**Densities of states near the Fermi level for a set of crystals of four elements**

Using PBE in SIESTA 5.4.2, I worked out the densities of states near the Fermi level for 14 crystals of four elements, and these calculated values make up the table below. Before these calculations, the structures were relaxed using a different method, PBEsol. The mean atomic mass was not calculated but simply worked out from each formula.

```
crystal,structure,mean atomic mass (u),DOS within 0.2 eV of the Fermi level (states/eV per atom)
LuMgGa3In3,P-4m2,94.11,0.435
LaTi2BiO6,Cm,53.96,0.217
BaSrOsO4,I4mm,68.45,0.419
SrAl2SnO6,P4/mmm,35.63,0.234
ZrNiSi2Ge2,C2,58.56,0.505
Mn3FeNiPd3,Imm2,74.83,0.758
Na2AlTlCl6,P4/mmm,49.00,0.070
ZrTiSi3Ge,C2,49.33,0.353
Ni3Pd2RuSi3,Amm2,63.80,0.466
BaCaGe2O6,P4/mmm,41.87,0.019
ZrNbGe2O6,P4/mmm,42.54,0.362
TiNbCN,P4/mmm,41.70,0.374
Ni3RuSi3Ge,Pm,54.25,0.244
HfTi2NiSi4,Pm,55.66,0.544
```

Mn3FeNiPd3 comes out with the highest density of states near the Fermi level in the table, 0.758 states/eV per atom, whilst BaCaGe2O6 has the lowest density of states near the Fermi level, 0.019 states/eV per atom. Crystals whose density of states near the Fermi level is higher mostly turn out to have a higher mean atomic mass as well.

One exception concerns TiNbCN and LaTi2BiO6. The density of states near the Fermi level is higher for TiNbCN (0.374 states/eV per atom) than for LaTi2BiO6 (0.217 states/eV per atom), while the mean atomic mass of TiNbCN, at 41.70 u, is lower than that of LaTi2BiO6, at 53.96 u. A further exception is found with HfTi2NiSi4 and LuMgGa3In3. Here HfTi2NiSi4 has the higher density of states near the Fermi level (0.544 states/eV per atom against 0.435 states/eV per atom), yet its mean atomic mass is lower than that of LuMgGa3In3 (55.66 u against 94.11 u). If the table is split into the 5 crystals that contain nickel and the remainder, the mean density of states near the Fermi level is 0.503 states/eV per atom for the first group and 0.276 states/eV per atom for the second.